# The volume per atom, c-axis Drude plasma energy and basal-plane product of resistivity and mean free path of crystals that contain carbon

The following table gathers the volume per atom, c-axis Drude plasma energy and basal-plane product of resistivity and mean free path of 6 crystals that contain carbon. All values come from calculations with PBEsol, carried out in VASP.

```
crystal   structure  volume per atom (Å³)  c-axis Drude plasma energy (eV)  basal-plane product of resistivity and mean free path (×10⁻¹⁶ Ω m²)
Zr3CN           R3m                  14.7                             2.40                                                                 13.6
Ta2NbC3      I4/mmm                  11.0                             4.40                                                                  6.9
ZrV2C3       I4/mmm                  10.2                             5.05                                                                  8.9
HfTi2CN2       P3m1                  10.3                             5.51                                                                  8.6
TiTaC2       P4/mmm                  10.5                             6.25                                                                  9.4
TiTaCN       P4/mmm                  10.2                             7.50                                                                  7.2
```

On the whole, crystals with a larger volume per atom tend to have a lower c-axis Drude plasma energy, although the trend is not without exceptions. The tendency does not hold for TiTaC2 and ZrV2C3. With a larger volume per atom (10.5 Å³ against 10.2 Å³), TiTaC2 still has a higher c-axis Drude plasma energy (6.25 eV against 5.05 eV). Averaging over the 3 crystals that contain titanium, we obtain a volume per atom of 10.3 Å³, whereas the rest of the table gives 12.0 Å³.